# Computed minimum direct gaps for crystals that contain oxygen

For this table we took 14 crystals that contain oxygen and ran PBE calculations in SIESTA to get their minimum direct gaps. Before any of this, the crystal structures had been relaxed with PBEsol. Mean atomic mass was taken straight from the formula rather than from the calculations.

\begin{tabular}{lrrr}
\hline
crystal & structure & mean atomic mass (u) & minimum direct gap (eV) \\
\hline
CO2 & P3\_121 & 14.7 & 6.30 \\
Al2O3 & Pbcn & 20.4 & 5.53 \\
Y2O3 & Ia-3 & 45.2 & 4.29 \\
ZrHfO4 & Pc & 55.6 & 3.83 \\
Y2Hf2O7 & Fd-3m & 58.8 & 3.26 \\
LaSb5O12 & R-3m & 52.2 & 3.20 \\
KNbO3 & Amm2 & 36.0 & 2.76 \\
NbSbO4 & Pnna & 46.4 & 2.68 \\
LiNbO3 & R-3c & 29.6 & 2.60 \\
YNbO4 & P2\_1/c & 41.0 & 2.15 \\
Mg3Zn5O8 & Pm & 33.0 & 1.75 \\
Ti2GeSnO6 & Fm-3m & 38.3 & 1.35 \\
CrWO6 & P2\_1 & 41.5 & 1.27 \\
Al4O5 & Cmcm & 20.9 & 1.20 \\
\hline
\end{tabular}

Knowing the mean atomic mass of a crystal in this set told us little about its minimum direct gap. The largest minimum direct gap in the table belonged to CO2 (6.30 eV), and the smallest minimum direct gap belonged to Al4O5 (1.20 eV).